**Net spin moment per atom and Fermi velocity for a set of crystals of space group Cmmm**

The net spin moment per atom and Fermi velocity of 18 crystals of space group Cmmm were calculated with VASP at the PBE level and are collected in the table.

```
crystal  net moment per atom (μB)  mean Fermi velocity (×10⁵ m/s)
Fe2NiPt                      1.61                           4.224
NbMn                         0.35                           3.842
MnMo                         0.71                           4.294
RuOs                         0.53                           4.981
Co2PtRh                      1.20                           3.067
FeCoPd2                      1.40                           2.930
CoRu                         1.21                           3.390
Fe2CoCu                      1.67                           3.109
FeRu                         1.65                           3.674
CoNiPd2                      0.84                           2.433
Ni3Cu                        0.39                           2.734
Fe2CoNi                      1.84                           2.898
CoCu2Pt                      0.51                           2.687
FeCoPt2                      1.41                           3.259
Fe2CoPd                      1.86                           3.007
Co2NiPt                      1.13                           3.123
FeCoNi2                      1.42                           3.167
CoCu2Ag                      0.38                           2.982
```

We see no obvious link between net spin moment per atom and Fermi velocity in this set. RuOs has the highest Fermi velocity in the table (4.981 ×10⁵ m/s), and CoNiPd2 the lowest Fermi velocity (2.433 ×10⁵ m/s). In FeCoNi2 3.167 ×10⁵ m/s, FeCoPd2 2.930 ×10⁵ m/s, FeCoPt2 3.259 ×10⁵ m/s, where one element moves down its group, the Fermi velocity shows no steady trend.